**Results for films with (11-20) faces: surface energy and band gap**

Below you will find surface energy and band gap of 6 films with (11-20) faces. The numbers come from PBEsol calculations run in Quantum ESPRESSO.

| crystal | crystal structure | film | surface energy (J/m²) | band gap (eV) |
|---|---|---|---|---|
| GaN(11-20) | R-3m | 7.9 Å | 1.690 | 0.00 |
| BaCaS2(11-20) | R-3m | 6.3 Å | 0.832 | 1.43 |
| LaCuGe(11-20) | P6_3/mmc | 4.3 Å | 1.321 | 0.00 |
| AgPt(11-20) | R-3m | 5.6 Å | 1.876 | 0.00 |
| FeCo(11-20) | R-3m | 5.0 Å | 2.735 | 0.00 |
| NiCu(11-20) | R-3m | 7.4 Å | 2.449 | 0.00 |

For surface energy, the range runs from 0.832 J/m² for BaCaS2(11-20) up to 2.735 J/m² for FeCo(11-20). In most cases a larger band gap goes along with a lower surface energy.